# The maximum shift of a host atom, defect formation energy and outward shift of the neighbours of point defects in crystals that contain indium

For 9 point defects in crystals that contain indium, the maximum shift of a host atom, defect formation energy and outward shift of the neighbours were calculated with MACE-MPA-0, using MACE 0.3.16. The table collects the results.

| crystal | crystal structure | defect | max. shift of a host atom (Å) | defect formation energy (eV) | mean outward shift of neighbours (Å) |
|---|---|---|---|---|---|
| AlIn2As2P | Imm2 | In vacancy, cell of 29 atoms | 0.47 | 2.477 | -0.3 |
| In4AsPO10 | P1 | O vacancy (site 5 of 10), cell of 31 atoms | 0.32 | 2.578 | -0.3 |
| In2SbAs | R-3m | As-on-Sb antisite, cell of 28 atoms | 0.16 | -0.037 | -0.2 |
| Ga3InO6 | Cm | O vacancy (site 6 of 6), cell of 29 atoms | 0.35 | 4.708 | -0.1 |
| Ga3In2N5 | C2 | N vacancy (site 1 of 3), cell of 29 atoms | 0.35 | 2.555 | -0.1 |
| AlGaIn2As4 | R3m | Ga-on-Al antisite, cell of 32 atoms | 0.02 | 0.250 | 0.0 |
| ScAlInN3 | P3m1 | N vacancy (next to 3 Al and 3 In), cell of 23 atoms | 0.18 | 2.062 | 0.0 |
| GaIn3N4 | Pm | In-on-Ga antisite, cell of 32 atoms | 0.18 | 0.892 | 0.2 |
| Al3GaIn2N6 | P3m1 | In-on-Al antisite (site 2 of 3), cell of 36 atoms | 0.24 | 2.900 | 0.2 |

The O vacancy in Ga3InO6 has the highest defect formation energy in the table, 4.708 eV, and the As-on-Sb antisite in In2SbAs has the lowest, at -0.037 eV. Crystals with a higher defect formation energy mostly have a larger maximum shift of a host atom as well. The tendency does not hold for the In-on-Al antisite in Al3GaIn2N6 and the In vacancy in AlIn2As2P. The defect formation energy of the In-on-Al antisite in Al3GaIn2N6 is higher (2.900 eV against 2.477 eV), but its maximum shift of a host atom is smaller (0.24 Å against 0.47 Å). The 4 crystals that contain arsenic have a mean defect formation energy of 1.317 eV, the others one of 2.623 eV.

Each defect is neutral. Atoms removed or added are exchanged with the pure elements, and the energies refer to this exchange.